## Computed lattice parameter a, formation energy and density of selected crystals of space group P6_322

Using GPAW with r2SCAN, the lattice parameter a, formation energy and density of 8 crystals of space group P6_322 were calculated, and they are listed in the following table. The mean atomic mass was not calculated with the method above. It follows from the chemical formula.

| crystal | a (Å) | formation energy (eV/atom) | mean atomic mass (u) | density (g/cm³) |
|---|---|---|---|---|
| NbAl5 | 4.978 | -0.2348 | 38.0 | 3.9 |
| NbCu5 | 4.528 | 0.1752 | 68.4 | 8.9 |
| TaCu5 | 4.522 | 0.1790 | 83.1 | 10.8 |
| Cu5W | 4.478 | 0.3669 | 83.6 | 11.2 |
| TaAl5 | 4.978 | -0.1881 | 52.6 | 5.5 |
| Cu5Mo | 4.481 | 0.3091 | 68.9 | 9.2 |
| Al5Mo | 4.876 | -0.2747 | 38.5 | 4.2 |
| Al5W | 4.873 | -0.1870 | 53.1 | 5.8 |

The lattice parameter a and the density tend to move in opposite directions: a larger lattice parameter a usually goes with a lower density. TaCu5 goes against this tendency: its lattice parameter a is larger than that of Cu5Mo (4.522 Å against 4.481 Å), yet its density is higher (10.8 g/cm³ against 9.2 g/cm³).